# Crystals with the hcp structure: Fermi velocity and density of states near the Fermi level

The table below lists Fermi velocity and density of states near the Fermi level for 17 crystals with the hcp structure, all calculated with PBE in FLEUR. The structures used here were relaxed with PBEsol first.

```
crystal  mean Fermi velocity (×10⁵ m/s)  DOS within 0.2 eV of the Fermi level (states/eV per atom)
In                               13.541                                                      0.471
Ca                                3.297                                                      1.241
Os                                8.041                                                      0.586
K                                 7.932                                                      0.735
Pt                                3.875                                                      1.815
Sr                                2.501                                                      1.375
Na                               10.551                                                      0.465
Ce                                2.698                                                      2.603
Tm                                0.343                                                     11.103
Ir                                5.473                                                      1.163
Re                                5.160                                                      0.782
Au                               13.015                                                      0.296
Li                                7.645                                                      0.488
Fe                                3.720                                                      1.183
Ta                                5.167                                                      1.231
Lu                                3.121                                                      1.625
Tb                                0.859                                                      5.599
```

Roughly speaking, Fermi velocity runs against density of states near the Fermi level: a higher density of states near the Fermi level mostly goes with a lower Fermi velocity. Not every pair follows it. For Pt the density of states near the Fermi level is 1.815 states/eV per atom and for Ca it is 1.241 states/eV per atom, but the Fermi velocity of Pt (3.875 ×10⁵ m/s) is higher than that of Ca (3.297 ×10⁵ m/s). The Fermi velocity runs from 0.343 ×10⁵ m/s for Tm up to 13.541 ×10⁵ m/s for In.